**Worked example: minimum direct gap and ionisation energy of films with (010) faces**

Using PBE as implemented in VASP 6.6.1, the minimum direct gap and ionisation energy were calculated for 11 films with (010) faces. The results are shown below.

```
crystal         crystal structure    film  minimum direct gap (eV)  ionisation energy (eV)
BaS2(010)                    C2/c   7.2 Å                     1.24                   3.572
TaAlN2O(010)                   Cc  12.2 Å                     1.38                   5.085
MgZnO2(010)                Pmc2_1  11.4 Å                     2.09                   6.317
ScHO2(010)                   Pnma   8.1 Å                     3.87                   5.626
Al2InAs3(010)                Imm2   6.2 Å                     0.76                   5.170
ZnCdHgTe3(010)                 Cm   4.6 Å                     1.72                   5.291
GaInS3(010)                    Cm   5.8 Å                     1.97                   6.225
SiGeN2O(010)                   Cm   4.5 Å                     0.67                   6.320
CuTe2Br(010)               P2_1/c  12.0 Å                     0.25                   5.465
AlBN2(010)                     Cm   6.8 Å                     1.87                   4.595
Al2GaSb3(010)                Imm2  13.2 Å                     0.98                   4.700
```

The minimum direct gap does not follow the ionisation energy in any clear way for these crystals. Of the crystals in the table, 4 contain oxygen. Their mean ionisation energy is 5.837 eV, compared with 5.003 eV for all the others.